A table of band gap and electronic permittivity for crystals of space group I4/mcm

The table gives calculated band gap and electronic permittivity for 6 crystals of space group I4/mcm. The calculations were done in VASP at the LDA level. Only the mean atomic mass is not a calculated result here. It follows from the formula alone.

```
crystal  band gap (eV)  mean atomic mass (u)  electronic relative permittivity
KHF2              7.23                    20                             2.027
CsHF2             6.42                    43                             2.276
CaTiO3            2.35                    27                             6.391
MgTiO3            2.10                    24                             6.387
SrTiO3            1.94                    37                             6.387
PbTiO3            1.38                    61                             8.671
```

The band gap ranges from 1.38 eV for PbTiO3 up to 7.23 eV for KHF2. Most of the time, the crystals whose band gap is larger are the ones whose electronic permittivity is lower. This does not hold for CaTiO3 and SrTiO3, though: the band gap of CaTiO3 is larger (2.35 eV compared with 1.94 eV), yet its electronic permittivity is higher than that of SrTiO3 (6.391 compared with 6.387). The series MgTiO3 2.10 eV, CaTiO3 2.35 eV, SrTiO3 1.94 eV swaps one element for the next one down its group, and the band gap goes up at some steps and down at others. In general, LDA gives band gaps that are smaller than what is measured.